For each of 17 crystals that contain lutetium, the table gives the density, volume per atom and maximum zone-centre phonon frequency without LO shift as calculated with PBE in the unnamed code.

```
crystal,structure,density (g/cm³),volume per atom (Å³),"max. phonon at Γ, no LO shift (cm⁻¹)"
LuPO4,I4_1/amd,6.312,11.84,1019.73
LuVO4,I4_1/amd,6.119,13.11,882.99
Lu4Ti3O12,R-3,7.944,11.39,741.37
LaLuO3,I4/mcm,8.077,14.88,740.85
LuAlO3,R-3c,8.152,10.18,736.17
LuAlO3,R32,7.354,11.29,673.90
Lu2AlGaO6,R3,8.152,11.05,659.54
LuScAlBiO6,R3,7.338,12.49,641.90
LuCrO3,Pnma,8.396,10.88,624.13
Lu2YN3,Immm,9.559,13.92,497.92
NaLuO2,R-3m,7.064,13.51,484.42
LuTiSi,P4/nmm,7.110,19.53,302.13
Lu3InS4,Pm-3m,7.631,20.89,243.97
Lu3PbS4,Pm-3m,8.334,21.43,238.26
NaLuSe2,R-3m,5.886,25.10,181.17
LuGa3,Cu3Au type,8.521,18.72,175.52
LuAg2,I4/mmm,10.446,20.70,131.58
```

The volumes per atom and maximum zone-centre phonon frequencies without LO shift broadly run in opposite directions: crystals with a larger volume per atom mostly show a lower maximum zone-centre phonon frequency without LO shift. LuVO4 is an exception: its volume per atom is larger than that of LuCrO3 (13.11 Å³ against 10.88 Å³), yet its maximum zone-centre phonon frequency without LO shift is higher (882.99 cm⁻¹ against 624.13 cm⁻¹). LuPO4 and LuAlO3 (R-3c) likewise break the trend. The volume per atom of LuPO4 is larger, at 11.84 Å³ compared with 10.18 Å³, whereas its maximum zone-centre phonon frequency without LO shift is higher: 1019.73 cm⁻¹ against 736.17 cm⁻¹ for LuAlO3 (R-3c). The 10 crystals that contain oxygen have a mean maximum zone-centre phonon frequency without LO shift of 720.50 cm⁻¹, against 252.94 cm⁻¹ for the rest.